Computed volume per atom, bulk modulus and shear modulus of crystals of space group Cc

The table below gives the volume per atom, bulk modulus and shear modulus of 17 crystals of space group Cc, all calculated with PET-OMAD-S in UPET.

| crystal | volume per atom (Å³) | bulk modulus (GPa) | shear modulus (GPa) |
|---|---|---|---|
| In2S3 | 25.476 | 21.40 | 12.49 |
| Zn2P3C2N | 19.981 | 30.40 | 13.37 |
| ZnWSe4 | 22.257 | 31.38 | 15.29 |
| Ga2S3 | 21.328 | 32.52 | 25.32 |
| Al2S3 | 21.219 | 34.12 | 26.73 |
| ZnBeCdTe3 | 27.705 | 47.57 | 21.79 |
| Cu2HgPbSeS3 | 22.318 | 60.77 | 15.97 |
| Si2Ge3Sn | 23.334 | 65.92 | 34.80 |
| Al2GaAs3 | 22.859 | 65.99 | 36.52 |
| CuGe2As3 | 21.817 | 68.14 | 31.46 |
| Al4As3P | 22.244 | 70.91 | 37.27 |
| Al2AsP | 21.620 | 75.70 | 38.86 |
| TiAl2WSn2 | 19.538 | 90.17 | 45.50 |
| TiAlWSn3 | 20.059 | 104.50 | 48.46 |
| NbVO5 | 11.178 | 105.30 | 59.09 |
| YScAlN3 | 13.508 | 145.41 | 51.50 |
| PdPtSiGe | 15.345 | 159.17 | 53.67 |

As a tendency, a higher shear modulus goes with a higher bulk modulus. An exception is Ga2S3: its shear modulus is higher than that of Cu2HgPbSeS3 (25.32 GPa against 15.97 GPa), yet its bulk modulus is lower (32.52 GPa against 60.77 GPa). Of the crystals, 3 contain zinc. Their mean shear modulus is 16.82 GPa, that of the others 36.97 GPa. The shear modulus decreases step by step along Al2S3 26.73 GPa, Ga2S3 25.32 GPa, In2S3 12.49 GPa, where only one element moves down a group. The shear modulus ranges from 12.49 GPa for In2S3 to 59.09 GPa for NbVO5.